**Sheets that contain tellurium: work function and mean nearest-neighbour distance**

Using Quantum ESPRESSO and the PBE+D3(BJ) method, we computed the work function and mean nearest-neighbour distance for 7 sheets that contain tellurium, and the table gathers them in one place.

```
crystal                     form  work function (eV)  mean nearest-neighbour distance (Å)
Ge2P2Te                 2 layers                5.07                                2.425
SiTe2                   3 layers                4.73                                2.712
In2Te3                  3 layers                5.22                                2.940
In3Te4                  2 layers                4.96                                2.942
SnTe2    turned 180°, Te over Sn                4.91                                2.972
InSbTe3             single layer                4.93                                2.974
LaTe3                   2 layers                4.99                                3.169
```

Of all the crystals in the table, In2Te3 has the largest work function, at 5.22 eV, and SiTe2 has the smallest, at 4.73 eV. The work function does not appear to follow the mean nearest-neighbour distance in any clear way for this set of crystals.